### Formation energy and volume per atom of crystals that contain molybdenum

The formation energy and volume per atom given here for 14 crystals that contain molybdenum were calculated, with r2SCAN+D3(BJ) as the method and VASP 6.6.1 as the code.

```
crystal             formation energy (eV/atom)  volume per atom (Å³)
Mo4Te5S3 (Pm)                           -0.473                 23.66
Mo3TeSe5 (Cm)                           -0.668                 21.35
Mo2Se3S (P2/m)                          -0.825                 19.82
Ti2WMoS8 (Pm)                           -1.200                 18.33
ReMoTeSeS2 (P3m1)                       -0.492                 19.78
W2Mo2TeSe4S3 (Pm)                       -0.734                 20.13
ReMoS4 (P-3m1)                          -0.720                 17.77
WMo3Te7S (Pm)                           -0.285                 24.83
WMo3Te8 (Pm)                            -0.245                 25.80
ReMo3S8 (P-6m2)                         -0.886                 17.83
MoPI (P6_3mc)                           -0.087                 20.78
Ta3MoTe2Se6 (Pmm2)                      -0.722                 23.16
NbW2MoS8 (P3m1)                         -1.058                 18.24
NbReMo2S8 (Pmm2)                        -0.968                 17.90
```

WMo3Te8 has the largest volume per atom in the table, 25.80 Å³, and ReMoS4 the smallest, 17.77 Å³. In most cases, the crystal with the larger volume per atom also has the higher formation energy. An example that does not fit is Ti2WMoS8, whose volume per atom (18.33 Å³) is larger than that of ReMoS4 (17.77 Å³), although its formation energy (-1.200 eV/atom) is lower than that of ReMoS4 (-0.720 eV/atom). Comparing Mo4Te5S3 with MoPI gives another case of this kind. The volume per atom is larger for Mo4Te5S3, 23.66 Å³ against 20.78 Å³ for MoPI, but the formation energy of Mo4Te5S3, at -0.473 eV/atom, is lower than the -0.087 eV/atom found for MoPI. The mean volume per atom is 22.67 Å³ among the 7 crystals that contain tellurium and 18.67 Å³ among all others.